### Effective hole mass, band gap and effective electron mass across a set of crystals that contain oxygen

In VASP, with SCAN, the effective hole mass, band gap and effective electron mass were calculated for 13 crystals that contain oxygen, and the table reports the results. Structures used here come from an earlier relaxation with PBEsol.

| crystal | structure | hole mass (mₑ) | band gap (eV) | electron mass (mₑ) |
|---|---|---|---|---|
| Zr3HfO8 | P2 | 2.173 | 4.910 | 1.54 |
| Li3AsO4 | Pmn2_1 | 2.896 | 4.730 | 0.60 |
| AlGaO3 | R3c | 1.512 | 4.638 | 0.35 |
| Mg2ZnO3 | P-3m1 | 1.110 | 3.788 | 0.33 |
| Sr3ZrSn2O9 | Cmmm | 1.160 | 3.332 | 0.33 |
| ZrSn2Pb3O9 | Amm2 | 1.004 | 3.071 | 0.47 |
| Zn2SiSnO6 | R3 | 2.119 | 2.924 | 0.27 |
| HfTiSnPbO6 | F-43m | 0.429 | 2.451 | 0.27 |
| SiGe2SnO8 | Imm2 | 1.345 | 2.339 | 0.27 |
| ZrGeO4 | Cmmm | 1.684 | 1.903 | 0.39 |
| AlInCdO4 | R3m | 2.664 | 1.456 | 0.25 |
| CaSnO2 | Pmma | 0.466 | 0.999 | 0.27 |
| Ba2TiPbO6 | P4/mmm | 1.262 | 0.935 | 0.29 |

Where the band gap is larger, the effective electron mass is usually larger too. With a band gap of 2.924 eV, Zn2SiSnO6 exceeds ZrGeO4 (1.903 eV) in this respect, yet the effective electron mass of Zn2SiSnO6, 0.27 mₑ, is smaller than that of ZrGeO4, 0.39 mₑ.

Likewise, HfTiSnPbO6 has a larger band gap than Ba2TiPbO6 (2.451 eV and 0.935 eV, respectively), but the effective electron mass of HfTiSnPbO6 is smaller, at 0.27 mₑ against 0.29 mₑ. Of all entries, Zr3HfO8 shows the largest effective electron mass and AlInCdO4 the smallest, with 1.54 mₑ and 0.25 mₑ respectively.